### Calculated band gap and ionisation energy for single layers

Calculations with HSEsol in VASP gave the band gap and ionisation energy of 12 single layers, which are collected in the table. The crystal structures had been relaxed beforehand with a different method, PBE+D3(BJ).

```
crystal,band gap (eV),ionisation energy (eV)
ZrS2,1.85,6.979
NaBiCl4,3.69,8.314
WMoS4,2.39,6.269
SnSe2,1.39,6.545
WMoSe4,2.07,5.667
BiSb3Te6,1.09,5.350
MgAl2H8,5.88,8.673
SnO2,4.18,9.712
Sb2Te2O,1.39,5.061
CdHgCl4,3.96,8.630
CdF2,5.84,10.427
GaTe,2.17,5.800
```

As a tendency, the crystals whose ionisation energy is higher also show a larger band gap. One departure from this concerns SnSe2 and WMoSe4. Although the ionisation energy of SnSe2 is higher, at 6.545 eV against 5.667 eV, its band gap is smaller, at 1.39 eV against 2.07 eV.

ZrS2 and WMoS4 form a further pair that does not follow the tendency. For ZrS2 the ionisation energy is 6.979 eV and for WMoS4 it is 6.269 eV, so the ionisation energy of ZrS2 is higher. The band gap of ZrS2, 1.85 eV, is still smaller than that of WMoS4, 2.39 eV. The ionisation energy ranges from 5.061 eV for Sb2Te2O to 10.427 eV for CdF2. Although MgAl2H8 and CdHgCl4 are close in ionisation energy, at 8.673 eV and 8.630 eV, their band gap is 5.88 eV and 3.96 eV respectively.